### Volume per atom, minimum direct gap and density of crystals of space group Amm2

The rows hold 6 crystals of space group Amm2. Their volume per atom, minimum direct gap and density are calculated values, obtained with rev-vdW-DF2 in CP2K. Unlike the other values, mean atomic mass is taken directly from the formula.

```
crystal      mean atomic mass (u)  volume per atom (Å³)  minimum direct gap (eV)  density (g/cm³)
RbNbO3                      45.27                  14.0                     3.09            5.371
Sr3ZrHfTiO9                 48.30                  13.5                     2.85            5.934
CaTiO3                      27.19                  11.7                     2.78            3.847
VIn2PO8                     36.63                  13.1                     2.68            4.637
BaTiO3                      46.64                  13.3                     2.68            5.822
SrTiO3                      36.70                  12.2                     2.38            5.010
```

At the top for density stands Sr3ZrHfTiO9, with 5.934 g/cm³. At the bottom stands CaTiO3, with 3.847 g/cm³. Without exception, a crystal that ranks above another in mean atomic mass also ranks above it in density. Replacing one element by the next in its group gives CaTiO3 3.847 g/cm³, SrTiO3 5.010 g/cm³, BaTiO3 5.822 g/cm³. The density increases each time.